# Crystals that contain fluorine: density, volume per atom and formation energy

The table lists the density, volume per atom and formation energy of 11 crystals that contain fluorine, calculated with SevenNet-0 in SevenNet. Unlike the other columns, the mean atomic mass comes from the formula, not from the calculations.

| crystal | structure | mean atomic mass (u) | density (g/cm³) | volume per atom (Å³) | formation energy (eV/atom) |
|---|---|---|---|---|---|
| Ti4HF7 | P-43m | 27 | 4.180 | 10.78 | −2.3480 |
| NaH6SO6F | R3 | 12 | 2.324 | 8.39 | −1.1600 |
| KHF2 | R-3m | 20 | 1.815 | 17.86 | −2.2934 |
| SrLiAlF6 | P-31c | 26 | 3.274 | 13.27 | −3.5611 |
| TlCuF4 | R-3m | 57 | 6.999 | 13.60 | −1.5246 |
| Na2ScTe2F | Cmmm | 61 | 3.859 | 26.19 | −1.5518 |
| Cs2GaAgF6 | Fm-3m | 56 | 5.146 | 17.99 | −2.4266 |
| Li2AgF6 | P4_2/mnm | 26 | 3.676 | 11.83 | −1.7631 |
| NbSb2O7F | Cmmm | 42 | 5.591 | 12.62 | −1.7405 |
| LiHF2 | R-3m | 11 | 2.135 | 8.93 | −2.3034 |
| ZnHgF4 | I4_1/amd | 57 | 7.471 | 12.67 | −1.7282 |

The density ranges from 1.815 g/cm³ for KHF2 to 7.471 g/cm³ for ZnHgF4. Where the mean atomic mass is higher, the density tends to be higher as well. The tendency does not hold for Na2ScTe2F against NbSb2O7F. With a mean atomic mass of 61 u against 42 u, Na2ScTe2F still has a density of 3.859 g/cm³, which is lower than the 5.591 g/cm³ of NbSb2O7F. The lower density of Na2ScTe2F comes from the room its atoms take up: volume per atom 26.19 Å³, compared with 12.62 Å³ for NbSb2O7F. This outweighs their greater mass. Cs2GaAgF6 and ZnHgF4 have nearly the same mean atomic mass (56 u and 57 u), but their density differs clearly: 5.146 g/cm³ against 7.471 g/cm³.